Values of distance to the site's neighbours and change in volume per atom are given for 15 tin-doped crystals. All were calculated with PBE+D3(BJ) in VASP.

```
crystal,crystal structure,defect,mean distance to neighbours (Å),change in volume (%)
In4TeSe2S,P3m1,"Sn-doped, cell of 32 atoms",2.778,0.6
RhAsI,P3m1,"Sn-doped, cell of 27 atoms",2.612,1.7
GaInS2,R3m,"Sn-doped, cell of 28 atoms",2.700,2.8
Sb2TeSe2,R-3m,"Sn-doped, +3% biaxial strain in the (0001) plane, cell of 35 atoms",3.034,-0.6
In2BiSb,P4mm,"Sn-doped, cell of 32 atoms",3.132,-1.0
HfSe2,CdI2 type,"Sn-doped, cell of 27 atoms",2.730,0.8
HfTiSe2S2,P-3m1,"Sn-doped, cell of 24 atoms",2.692,1.9
BiSbS2I2,Pmc2_1,"Sn-doped, cell of 24 atoms",2.631,-0.4
Sb2Te2S,P1,"Sn-doped, cell of 30 atoms",2.680,-0.6
Hf3Se5S,P3m1,"Sn-doped, cell of 36 atoms",2.670,0.5
HfS2,CdI2 type,"Sn-doped, cell of 27 atoms",2.576,0.9
GaSe,P6_3/mmc,"Sn-doped, cell of 32 atoms",2.642,0.9
ZrCl3,P6_3/mcm,"Sn-doped, cell of 24 atoms",2.862,4.9
Ga3InSe3S,P3m1,"Sn-doped, cell of 32 atoms",2.645,-0.4
GaIn3Se2S2,P3m1,"Sn-doped, cell of 32 atoms",2.676,0.9
```

Of all entries, Sn-doped In2BiSb has the largest distance to the site's neighbours, 3.132 Å, and Sn-doped HfS2 the smallest distance to the site's neighbours, 2.576 Å. Between distance to the site's neighbours and change in volume per atom there is no evident correlation here. Sn-doped GaInS2 and Sn-doped Sb2Te2S have nearly the same distance to the site's neighbours (2.700 Å and 2.680 Å), but their change in volume per atom differs clearly: 2.8 % and −0.6 %.